Here 12 crystals that contain arsenic are listed with density and mean nearest-neighbour distance. These values were calculated in tblite 0.8.0 with GFN1-xTB. No calculation enters the mean atomic mass. It is fixed by the composition.

```
crystal	structure	density (g/cm³)	mean nearest-neighbour distance (Å)	mean atomic mass (u)
Al2GaBAs4	Cm	4.52	2.270	54
Al2Ga6Sb2AsP5	Pm	4.17	2.449	59
Ga5As3P2	R3m	4.52	2.460	64
Al2Ga3As5	R3m	4.59	2.450	64
Ga3As2P	I-4m2	4.60	2.471	65
Ga5As4P	I-4m2	4.76	2.482	68
Al2Ga3SbAs4	R3m	4.75	2.476	68
AlGa3InAs5	R3m	5.07	2.461	73
Ga5SbAs6	Pmm2	5.12	2.497	77
In7As2P5	Imm2	4.87	2.586	79
In6SbAsP4	C222	5.00	2.606	84
In6As5N	P31m	5.84	2.456	90
```

The mean nearest-neighbour distance ranges from 2.270 Å for Al2GaBAs4 to 2.606 Å for In6SbAsP4. Where the mean atomic mass is higher, the mean nearest-neighbour distance is usually larger too. Compare In6As5N with Ga5As4P. The mean atomic mass of In6As5N is higher: 90 u against 68 u. The mean nearest-neighbour distance of In6As5N is smaller: 2.456 Å against 2.482 Å.